The table below lists the band gaps of 6 crystals of space group I-4m2, which we calculate with LAK in VASP. The calculations start from crystal structures relaxed with PBE. The formula fixes the mean atomic mass, so this column does not depend on the calculations.

| crystal | mean atomic mass (u) | band gap (eV) |
|---|---|---|
| SiGe | 50.36 | 1.028 |
| TaAlO4 | 45.32 | 2.921 |
| CdCu2O3 | 47.92 | 0.194 |
| SrMgTa2N4 | 66.23 | 0.000 |
| LuScAsP | 81.46 | 0.000 |
| Si9Ge | 32.54 | 1.117 |

The band gap and the mean atomic mass largely run against each other: a larger band gap usually comes with a lower mean atomic mass. An exception is SiGe: its band gap of 1.028 eV is larger than that of CdCu2O3 (0.194 eV), while its mean atomic mass of 50.36 u is higher than that of CdCu2O3 (47.92 u).